Calculated transverse speed of sound, lattice parameter a and lattice parameter b of crystals of space group P1 that contain sulfur

For this exercise, the transverse speed of sound, lattice parameter a and lattice parameter b of 18 crystals of space group P1 that contain sulfur were calculated with PET-OMat-S, using UPET 0.3.1, and collected in the table below.

| crystal | transverse speed of sound (km/s) | a (Å) | b (Å) |
|---|---|---|---|
| Fe4SbAs3S4 | 3.95 | 5.74 | 5.83 |
| CuAg2HgAs2S6 | 1.68 | 6.54 | 6.67 |
| ZnAg2HgAs2S6 | 1.76 | 6.57 | 6.61 |
| Zn3CdHg2S6 | 2.06 | 6.59 | 6.98 |
| AlGaIn2Se4S2 | 1.91 | 6.60 | 6.64 |
| CdAg2HgAs2S6 | 1.61 | 6.69 | 6.69 |
| Al2Ga2Se3S3 | 2.45 | 6.70 | 6.72 |
| In4TeSeS4 | 1.71 | 6.81 | 6.92 |
| Hf2Sn2TeSe4S3 | 1.10 | 6.82 | 6.99 |
| Na6B2Se5S | 1.87 | 6.98 | 7.10 |
| Zn2CdHgS4 | 2.15 | 7.00 | 8.06 |
| Hf2Sn2Te3Se4S | 1.06 | 7.00 | 7.19 |
| Li6Sb2SeS5 | 2.47 | 7.18 | 7.18 |
| Li6Sb2Se3S3 | 2.27 | 7.31 | 7.32 |
| Li6Sb2Se5S | 2.15 | 7.40 | 7.44 |
| Zn4Hg5Te6S3 | 1.60 | 7.62 | 7.62 |
| Hg4TeSeS2 | 1.36 | 7.65 | 8.81 |
| Zn4Te2SeS | 2.19 | 8.33 | 8.33 |

The transverse speed of sound was highest for Fe4SbAs3S4 and lowest for Hf2Sn2Te3Se4S, with values of 3.95 km/s and 1.06 km/s. We found no clear connection between lattice parameter b and transverse speed of sound among these crystals. The crystals Hf2Sn2Te3Se4S and Li6Sb2SeS5 had nearly the same lattice parameter b, 7.19 Å and 7.18 Å, but clearly different transverse speeds of sound, 1.06 km/s and 2.47 km/s. We split the table into the 4 crystals that contain antimony and the others. The mean transverse speed of sound was 2.71 km/s for the first group and 1.75 km/s for the second.